**Electron affinity, ionisation energy and minimum direct gap of films that contain mercury**

VASP was used with rSCAN for all entries. The table holds electron affinity, ionisation energy and minimum direct gap. It covers 10 films that contain mercury. The geometries were not relaxed in this step. They had been relaxed with PBEsol before.

```
crystal,crystal structure,film,electron affinity (eV),ionisation energy (eV),minimum direct gap (eV)
HgPb3Te3Se(010),Amm2,12.1 Å,3.8,4.9,1.22
HgS(11-20),wurtzite,8.3 Å,4.8,6.0,1.23
CdHgSeS(11-20),–,"8 Å, Se at the surface",4.4,6.0,1.65
ZnHgSeS(11-20),P3m1,10.1 Å,4.5,5.9,1.39
CaHgF4(100),Cmmm,10.9 Å,6.0,8.3,2.47
CdHgS2(11-20),–,"8 Å, S at the surface",4.5,6.2,1.71
Hg3Te2Se(100),I-4m2,9.1 Å,4.5,5.2,0.73
Cd2HgSeS2(11-20),P3m1,8.4 Å,4.5,6.0,1.56
ZnCd2Hg2S5(100),Imm2,6.1 Å,4.4,5.9,1.55
CdHgTeS(11-20),–,"8 Å, Te at the surface",4.0,5.7,1.75
```

Compare the minimum direct gap with the ionisation energy. Crystals with a larger minimum direct gap mostly have a higher ionisation energy too. This is a tendency, not a rule. Not every pair fits. CdHgTeS(11-20) has the larger minimum direct gap, 1.75 eV compared with 1.23 eV for HgS(11-20). Its ionisation energy, 5.7 eV, is lower than the 6.0 eV of HgS(11-20). Among these crystals, CaHgF4(100) has the largest minimum direct gap. Hg3Te2Se(100) has the smallest one.